**Calculated density, volume per atom and minimum direct gap for crystals of space group R3m**

I ran PBE calculations in VASP 6.6.1 for 9 crystals of space group R3m, and the table collects the resulting density, volume per atom and minimum direct gap. I include the mean atomic mass for reference. It depends only on the formula.

```
crystal     density (g/cm³)  volume per atom (Å³)  mean atomic mass (u)  minimum direct gap (eV)
BaZrO2F2                5.4                15.193                  49.8                    4.126
Mg6HgTe7                4.2                34.797                  88.5                    0.809
Li4CuAgP2               4.1                13.293                  32.6                    0.650
Ga3In2P5                4.3                23.068                  59.4                    0.665
Al6GaSb7                4.3                30.224                  77.4                    0.602
Si4GeSnN8               5.2                 9.567                  29.7                    2.181
CaSnS3                  3.6                23.220                  51.0                    0.543
SrZrHfSnO6              6.5                14.660                  57.2                    3.436
Mg2Cd3S5                3.7                24.845                  54.6                    1.611
```

I see a general tendency for the density to be higher when the minimum direct gap is larger. It is a tendency, not a law. The tendency does not hold for Mg2Cd3S5 compared with Al6GaSb7. Although the minimum direct gap of Mg2Cd3S5 is larger (1.611 eV against 0.602 eV), its density, 3.7 g/cm³, is lower than the 4.3 g/cm³ of Al6GaSb7. BaZrO2F2 has the largest minimum direct gap here (4.126 eV), while CaSnS3 sits at the other end with 0.543 eV.